The following 21 crystals that contain fluorine were calculated with PET-MAD-S 1.6+D3(BJ) in UPET. The table gives their formation energy and volume per atom. The mean atomic mass is computed from the formula and is not an output of the calculations.

```
crystal	structure	formation energy (eV/atom)	mean atomic mass (u)	volume per atom (Å³)
AuPF4	Cmmm	-1.3302	50.66	15.2
AuSbF4	Cmmm	-1.5512	65.79	18.0
AuBiF4	Cmmm	-1.6721	80.32	18.9
GaH4NF4	I4/mcm	-1.7471	16.38	8.6
SrSbSe2F	P4/nmm	-1.9314	77.26	23.9
ScH4NF4	I4/mcm	-2.2490	13.90	10.0
CsKH2F4	I422	-2.4312	31.25	15.9
KHF2	I4/mcm	-2.4775	19.53	13.0
LiAsF6	R-3	-2.6152	24.48	11.1
KCdF3	cubic perovskite	-2.7218	41.70	16.6
RbCdF3	cubic perovskite	-2.7581	50.97	16.9
RbAgB2F8	Amm2	-2.8593	30.58	15.3
KF	rock salt	-3.0175	29.05	18.5
NaF	rock salt	-3.0189	20.99	11.9
Ca2CdSnF8	P4mm	-3.1801	38.60	14.2
Sr2SnPbF8	P4mm	-3.3497	54.43	15.8
KAl2TlF8	Cmmm	-3.4868	37.45	13.2
KMgF3	cubic perovskite	-3.6467	24.08	12.4
RbLaF4	R-3m	-4.0331	50.06	18.7
LiYF4	I4_1/a	-4.1149	28.64	11.8
BaCa2F6	P-3m1	-4.2367	36.83	15.4
```

SrSbSe2F shows the largest volume per atom in the table (23.9 Å³). The smallest volume per atom belongs to GaH4NF4 (8.6 Å³). As a rule, the volume per atom rises as the mean atomic mass rises, although individual crystals deviate. One exception is AuPF4 compared with KF. Its mean atomic mass of 50.66 u exceeds the 29.05 u of KF, while its volume per atom of 15.2 Å³ is smaller than the 18.5 Å³ of KF. The 4 crystals that contain hydrogen have a mean volume per atom of 11.9 Å³, against 15.8 Å³ for the others. For KF and LiYF4, the mean atomic mass hardly differs (29.05 u against 28.64 u), whereas the volume per atom differs markedly (18.5 Å³ against 11.8 Å³).